# Crystals of space group Pmm2: Fermi velocity and mean nearest-neighbour distance

For 12 crystals of space group Pmm2, I calculated the Fermi velocity and mean nearest-neighbour distance with PBEsol in the unnamed code. The results are in the table below.

| crystal | mean Fermi velocity (×10⁵ m/s) | mean nearest-neighbour distance (Å) |
|---|---|---|
| YZrHf2 | 2.79 | 3.144 |
| Hf3Nb | 3.49 | 2.964 |
| CuAu3 | 10.58 | 2.763 |
| AgPtW2 | 4.04 | 2.726 |
| CaHfAsBr | 5.58 | 2.698 |
| Ni2SiGe | 5.89 | 2.337 |
| TaWSiC | 4.13 | 2.298 |
| W2SiC | 3.42 | 2.275 |
| WMoSiC | 3.98 | 2.273 |
| TaWN2 | 5.16 | 2.195 |
| TiTaCN | 2.65 | 2.189 |
| AlInAsN | 7.28 | 2.138 |

In this table, the Fermi velocity and the mean nearest-neighbour distance do not appear to be related in any clear way. Of the crystals in the table, YZrHf2 has the largest mean nearest-neighbour distance, at 3.144 Å, and AlInAsN has the smallest mean nearest-neighbour distance, at 2.138 Å.